The formation energies of 10 crystals of space group Cm were calculated with PBE in VASP and are gathered in the table that follows. No calculation lies behind the mean atomic mass, which is determined by the composition given in the formula.

```
crystal	formation energy (eV/atom)	mean atomic mass (u)
CuSn5O6	-1.1342	63
GePb4Te2Se3	-0.4122	139
Ga2In6SbAsP6	-0.2280	76
SiGeSn	0.0759	73
Ti2VMoN4	-1.1860	37
MgCo3O4	-1.1544	33
Nb3Co5Ni3	-0.1434	68
ZrWP2O2	-1.2927	62
Cd3HgTe3Se	-0.4017	125
Zn3Ga2GeO8	-1.5620	38
```

No crystal here exceeds SiGeSn in formation energy, and none falls below Zn3Ga2GeO8, whose value of -1.5620 eV/atom compares with 0.0759 eV/atom for SiGeSn. Crystals with a higher formation energy tend to have a higher mean atomic mass as well, though the trend is not strict.

Among the crystals that break the pattern are SiGeSn and GePb4Te2Se3, where a higher formation energy for SiGeSn (0.0759 eV/atom against -0.4122 eV/atom) goes with a lower mean atomic mass (73 u against 139 u). A mean formation energy of -1.2858 eV/atom is found for the 4 crystals that contain oxygen, compared with -0.3826 eV/atom for all other entries.